This covers 16 crystals that contain caesium. For each one the table gives band gap, density, volume per atom and formation energy, calculated with PBE in ABINIT 10.8.3.

| crystal | structure | band gap (eV) | density (g/cm³) | volume per atom (Å³) | formation energy (eV/atom) |
|---|---|---|---|---|---|
| Cs2SnH6O6 | R-3 | 3.541 | 3.936 | 13.68 | -1.2975 |
| CsNbO3 | R3m | 3.282 | 5.697 | 15.96 | -2.3197 |
| CsAlO2 | Fd-3m | 4.313 | 4.617 | 17.25 | -2.4848 |
| Cs2Al2SO3 | R-3m | 3.496 | 3.962 | 20.95 | -2.1861 |
| CsPbF3 | cubic perovskite | 2.994 | 5.585 | 23.61 | -2.5502 |
| Cs2Sc2SO3 | R-3m | 2.978 | 3.279 | 27.58 | -2.4290 |
| Cs2Al2S3O | R-3m | 2.303 | 3.126 | 28.69 | -1.4947 |
| CsGeBrCl2 | Cm | 1.574 | 3.360 | 35.22 | -1.3472 |
| CsSrCl3 | Cmcm | 5.228 | 3.037 | 35.74 | -2.3521 |
| Cs2Sn4Br5Cl5 | Cm | 2.943 | 3.794 | 36.04 | -1.2547 |
| CsBr | CsCl type | 4.257 | 4.183 | 42.24 | -1.8369 |
| CsGeI3 | cubic perovskite | 0.658 | 4.470 | 43.56 | -0.9518 |
| Cs5ICl4 | P4/mmm | 4.047 | 3.365 | 46.05 | -1.8432 |
| Cs2SnI6 | Fm-3m | 0.219 | 4.362 | 48.48 | -1.0679 |
| CsSnI3 | cubic perovskite | 0.511 | 4.188 | 50.14 | -1.0736 |
| Cs5Sr2Bi3 | I4/mmm | 0.000 | 4.573 | 53.26 | -0.5262 |

Crystals with a higher formation energy mostly have a smaller band gap. It's a tendency, not a rule. Compare CsBr with CsPbF3. CsBr has a higher formation energy (-1.8369 eV/atom against -2.5502 eV/atom). Its band gap, though, is larger: 4.257 eV against 2.994 eV. The mean formation energy is -1.1734 eV/atom for the 4 crystals that contain tin. For all others it is -1.8602 eV/atom. For formation energy, Cs5Sr2Bi3 is at the top with -0.5262 eV/atom. CsPbF3 is at the bottom with -2.5502 eV/atom.